**Crystals that contain potassium compared by density, bulk modulus, Young's modulus and mean nearest-neighbour distance**

Calculations with MACE-MPA-0, run in MACE 0.3.16, supplied the density, bulk modulus, Young's modulus and mean nearest-neighbour distance of the 11 crystals that contain potassium collected in the table below.

```
crystal               density (g/cm³)  bulk modulus (GPa)  Young's modulus (GPa)  mean nearest-neighbour distance (Å)
K2BrCl (P4/mmm)                 2.644                16.1                  19.92                                 3.39
KYSO (P2/m)                     3.253                50.9                  86.18                                 2.58
K3Ba2NaSn2O8 (P1)               4.527                44.9                  68.03                                 2.30
KBa2Na3Sn2O8 (P1)               4.631                50.2                  75.14                                 2.26
KHf2AlO6 (Amm2)                 4.687                59.1                  66.04                                 1.98
K2La2Si3O10 (I4/mmm)            4.906               119.4                 182.82                                 1.96
K2La2BiSb (Pmm2)                5.223                30.7                  37.51                                 3.36
K2La2BiSb (Imm2)                5.230                31.2                  36.11                                 3.36
KBiO3 (R-3)                     5.439                45.4                  54.02                                 2.26
K2Pd3Te4 (Fddd)                 5.480                18.8                  12.06                                 2.91
K2NbBiO6 (Fm-3m)                5.490               122.1                 206.53                                 2.21
```

The density spans a range from 2.644 g/cm³ for K2BrCl up to 5.490 g/cm³ for K2NbBiO6. The density and the mean nearest-neighbour distance show no clear connection in this table. Although K2Pd3Te4 and K2NbBiO6 share almost the same density, namely 5.480 g/cm³ and 5.490 g/cm³, they differ markedly in mean nearest-neighbour distance, with 2.91 Å and 2.21 Å.